Point defects in crystals that contain molybdenum compared by maximum shift of a host atom, outward shift of the neighbours and maximum atomic spin moment

The table lists the maximum shift of a host atom, outward shift of the neighbours and maximum atomic spin moment of 12 point defects in crystals that contain molybdenum, calculated with rev-vdW-DF2 in VASP 6.6.1.

```
crystal,crystal structure,defect,max. shift of a host atom (Å),mean outward shift of neighbours (Å),max. spin moment of an atom (μB)
VMoTe4,P-6m2,"V vacancy, cell of 23 atoms",0.05,0.030,0.001
WMoSe2S2,P-6m2,"Mo-on-Se antisite, cell of 24 atoms",0.06,-0.052,1.540
MoSeS,P-6m2,"Mo-on-S antisite, cell of 24 atoms",0.08,-0.056,1.660
Mo2TeSe2S,P3m1,"Mo-on-S antisite, cell of 24 atoms",0.12,-0.082,1.566
Mo2TeS3,P3m1,"Mo-on-Te antisite, cell of 24 atoms",0.08,-0.057,1.304
WMo3S8,Pmm2,"Mo-on-S antisite (site 3 of 4), cell of 24 atoms",0.08,-0.066,1.601
Mo4Se3S5,P3m1,"Mo-on-Se antisite (site 3 of 3), cell of 36 atoms",0.11,-0.104,1.466
W3MoS8,Pmm2,"Mo-on-S antisite (site 2 of 4), cell of 24 atoms",0.06,-0.050,1.612
WMoS4,P-6m2,"W-on-S antisite (next to 3 Mo), cell of 24 atoms",0.09,-0.058,1.313
WMoSe3S,P3m1,"W-on-Se antisite (site 2 of 3), cell of 24 atoms",0.09,-0.090,1.130
WMoTeS3,P3m1,"Mo-on-Te antisite, cell of 24 atoms",0.10,-0.083,1.297
VMoSe2S2,P-6m2,"S-on-Mo antisite, cell of 24 atoms",0.07,0.051,0.767
```

Of all entries, the S-on-Mo antisite in VMoSe2S2 reaches the largest outward shift of the neighbours (0.051 Å), while the Mo-on-Se antisite in Mo4Se3S5 stays at the smallest (-0.104 Å). A larger maximum shift of a host atom tends to go with a smaller outward shift of the neighbours. Compare the Mo-on-S antisite in Mo2TeSe2S with the W-on-Se antisite in WMoSe3S: the Mo-on-S antisite in Mo2TeSe2S has the larger maximum shift of a host atom (0.12 Å versus 0.09 Å) but the larger outward shift of the neighbours (-0.082 Å versus -0.090 Å).